### The minimum direct gaps of crystals that contain sulfur

In the following table I have gathered the minimum direct gaps of 16 crystals that contain sulfur, which were obtained from LDA calculations carried out in VASP. Before these calculations, the structures of the crystals had been relaxed with a different method, r2SCAN. While the other values come from the calculations, the mean atomic mass is fixed by the formula of each crystal.

```
crystal      structure  minimum direct gap (eV)  mean atomic mass (u)
CdSO4             Cmcm                      3.5                  34.7
Li2S          P6_3/mmc                      3.5                  15.3
ZnS        zinc blende                      1.9                  48.7
AlAgS2        P6_3/mmc                      1.7                  49.7
Zn3Se2S         Cmc2_1                      1.4                  64.4
Sr2SO             Pmma                      1.2                  55.8
Cd2PbS3          P-3m1                      1.1                  88.0
MgNb2S4           Pnnm                      0.9                  48.3
CuSbS2            Pnma                      0.7                  62.4
Pb2TeS            R-3m                      0.5                 143.5
Ta2S5             C2/c                      0.5                  74.6
Ge2BiSbS5           Cm                      0.4                  70.7
Cd3Se2S           P3m1                      0.4                  87.9
SnSeS             Imma                      0.3                  76.6
HfSnS4            Imma                      0.3                  70.9
Pb2SeS            R-3m                      0.3                 131.4
```

In most cases, the crystals with a higher mean atomic mass are the ones whose minimum direct gap is smaller, so the two properties tend to change in opposite directions. Not all crystals fit this pattern, as the case of Cd2PbS3 and Ge2BiSbS5 shows: the mean atomic mass of Cd2PbS3 is higher (88.0 u against 70.7 u), while its minimum direct gap is larger (1.1 eV against 0.4 eV).